Calculated formation energy, shear modulus and bulk modulus of crystals of space group P4/mmm that contain oxygen

Below are 10 crystals of space group P4/mmm that contain oxygen. Their formation energy, shear modulus and bulk modulus were calculated using PBEsol as implemented in VASP.

| crystal | formation energy (eV/atom) | shear modulus (GPa) | bulk modulus (GPa) |
|---|---|---|---|
| BaCa2PbO | -1.471 | 32.8 | 48.30 |
| ZnCdSn2O4 | -0.942 | 35.9 | 127.44 |
| ZnCdCu2O4 | -0.750 | 44.4 | 175.99 |
| SrZrTeO2 | -2.246 | 48.6 | 92.80 |
| Sr2InSbO6 | -2.170 | 64.9 | 142.83 |
| CaCdO2 | -2.093 | 66.3 | 128.01 |
| Sr2ZrSnO6 | -2.855 | 93.2 | 161.89 |
| HfTiPb2O6 | -2.506 | 95.1 | 184.98 |
| Sr2ZrHfO6 | -3.417 | 100.0 | 170.50 |
| Sr2SiGeO6 | -2.630 | 141.7 | 199.05 |

On the whole, the formation energy is lower where the shear modulus is higher. One exception is ZnCdCu2O4, whose shear modulus of 44.4 GPa is higher than the 32.8 GPa of BaCa2PbO, whilst its formation energy, -0.750 eV/atom, is higher than -1.471 eV/atom. The formation energy ranges from -3.417 eV/atom for Sr2ZrHfO6 to -0.750 eV/atom for ZnCdCu2O4.